### Crystals of three elements: formation energy and effective hole mass

For this exercise, 11 crystals of three elements were calculated with LDA in Quantum ESPRESSO, and the table gives their formation energy and effective hole mass.

| crystal | structure | formation energy (eV/atom) | hole mass (mₑ) |
|---|---|---|---|
| Sr2IBr3 | P-6m2 | -2.11 | 2.584 |
| Cs2ZnS2 | Ibam | -1.21 | 1.529 |
| GeSnO3 | Amm2 | -1.54 | 1.472 |
| Si3SnO8 | Immm | -2.74 | 1.302 |
| SrAu2Se4 | I4_1/a | -0.62 | 1.082 |
| La2AsN | P3m1 | -1.08 | 0.786 |
| Sc3Ga2N5 | C2/m | -1.48 | 0.477 |
| In3BP4 | P-43m | -0.07 | 0.450 |
| IrAsS | Pmn2_1 | -0.68 | 0.440 |
| CdPbTe2 | R3m | -0.18 | 0.418 |
| Al3Ga2As5 | R3m | -0.41 | 0.158 |

In this set, no crystal has an effective hole mass above that of Sr2IBr3 (2.584 mₑ), and none has one below that of Al3Ga2As5 (0.158 mₑ). If we order the crystals by formation energy, the effective hole mass mostly falls along the list. A case that runs against it is Cs2ZnS2, whose formation energy of -1.21 eV/atom exceeds the -2.74 eV/atom of Si3SnO8, while its effective hole mass of 1.529 mₑ is larger than the value for Si3SnO8, 1.302 mₑ. Of the crystals in the table, 3 contain arsenic. Their mean effective hole mass is 0.461 mₑ, compared with 1.164 mₑ for all the others.